## Minimum optical phonon frequency, formation energy, elastic constant C44 and elastic constant C12 across crystals of four elements

What we had here were 13 crystals of four elements, and for each of them we calculated the minimum optical phonon frequency, formation energy, elastic constant C44 and elastic constant C12 with PET-OMat-S, using UPET.

| crystal | structure | min. optical phonon at Γ (cm⁻¹) | formation energy (eV/atom) | C44 (GPa) | C12 (GPa) |
|---|---|---|---|---|---|
| ZrTiWN3 | P3m1 | 106.20 | -1.1507 | 173 | 189.62 |
| Ca6SbPN2 | P4/mmm | 86.83 | -1.0782 | 48 | 22.65 |
| MgGeSeS | R3m | 68.61 | -0.7327 | 28 | 38.45 |
| HfPdRuSi2 | I-4m2 | 78.61 | -0.6990 | 74 | 154.97 |
| Zr4ZnAlC2 | P-6m2 | 52.90 | -0.6432 | 51 | 70.27 |
| YMgAuPb | F-43m | 56.38 | -0.5477 | 16 | 54.60 |
| Al4Co2AgRu | I4/mmm | 113.78 | -0.4648 | 104 | 88.23 |
| LiScCoH5 | P4/nmm | 124.79 | -0.4084 | 27 | 49.15 |
| Ta2Nb2WP5 | R-3m | -35.88 | -0.3275 | 99 | 122.36 |
| Fe2Ni2AsP | R-3m | 140.05 | -0.2696 | 75 | 141.20 |
| Co3Si2SeS | R3m | -71.62 | -0.2061 | 88 | 77.43 |
| NiCuTeSe | R3m | 69.00 | -0.0759 | 39 | 63.29 |
| In2BSb2As | I-4m2 | 43.05 | 0.1818 | 35 | 34.75 |

As a tendency rather than a strict rule, the crystals with the higher elastic constants C44 also had the higher elastic constants C12. Take Ca6SbPN2 and YMgAuPb. Ca6SbPN2 had a higher elastic constant C44 (48 GPa vs. 16 GPa) but a lower elastic constant C12 (22.65 GPa vs. 54.60 GPa), which went against the trend.

Another case like that was Al4Co2AgRu versus HfPdRuSi2. The elastic constant C44 of Al4Co2AgRu came out at 104 GPa and that of HfPdRuSi2 at 74 GPa, so Al4Co2AgRu was ahead there, but the elastic constant C12 of Al4Co2AgRu was lower at 88.23 GPa, compared with 154.97 GPa for HfPdRuSi2. For elastic constant C12, the range ran from 22.65 GPa for Ca6SbPN2 up to 189.62 GPa for ZrTiWN3. A negative entry in the phonon table was our way of marking an imaginary frequency. We took any such entry to mean the structure was not stable in this form.